**Films that contain vanadium, work function, surface energy and density of states near the Fermi level**

For 16 films that contain vanadium, we calculated the work function, surface energy and density of states near the Fermi level with PBEsol, using VASP 6.6.1. The results are collected in the following table.

| crystal | crystal structure | film | work function (eV) | surface energy (J/m²) | DOS within 0.2 eV of the Fermi level (states/eV per atom) |
|---|---|---|---|---|---|
| Ti2VC3(001) | Immm | 13.5 Å | 3.6 | 3.740 | 0.371 |
| ScVB2(100) | Pmn2_1 | 6.1 Å | 3.7 | 2.772 | 0.500 |
| VMoN2(10-10) | P-3m1 | 9.6 Å | 4.4 | 2.370 | 0.500 |
| VW2Si6(001) | Immm | 9.5 Å | 4.9 | 3.049 | 0.531 |
| ZrVWC2(11-20) | R3m | 4.6 Å | 3.5 | 3.054 | 0.546 |
| Hf2V2CN3(010) | C2/m | 6.1 Å | 3.7 | 2.813 | 0.588 |
| NbVC2(11-20) | P-6m2 | 6.1 Å | 3.8 | 3.235 | 0.673 |
| VSnH(11-20) | P-6m2 | 4.9 Å | 3.9 | 1.371 | 0.690 |
| TaV2MoC4(010) | C2/m | 4.5 Å | 4.4 | 3.337 | 0.694 |
| ScVSi2Ge2(010) | Amm2 | 5.4 Å | 4.3 | 1.717 | 0.791 |
| V2PC(11-20) | P6_3/mmc | 4.6 Å | 4.5 | 2.820 | 0.821 |
| VNi2(110) | Immm | 10.2 Å | 5.0 | 2.560 | 0.921 |
| VNiPt(001) | C2/c | 8.5 Å | 5.1 | 2.375 | 1.117 |
| VNi3(100) | I4/mmm | 7.0 Å | 4.8 | 3.013 | 1.214 |
| Ta4V(010) | Fmmm | 6.9 Å | 4.8 | 2.542 | 1.327 |
| VIr3(100) | I4/mmm | 5.7 Å | 5.1 | 3.498 | 1.336 |

On the whole, a larger work function tends to come with a higher density of states near the Fermi level. VW2Si6(001) and ScVSi2Ge2(010) go against this tendency. With a work function of 4.9 eV, VW2Si6(001) is above ScVSi2Ge2(010) (4.3 eV), while the density of states near the Fermi level of VW2Si6(001), 0.531 states/eV per atom, is lower than that of ScVSi2Ge2(010), 0.791 states/eV per atom.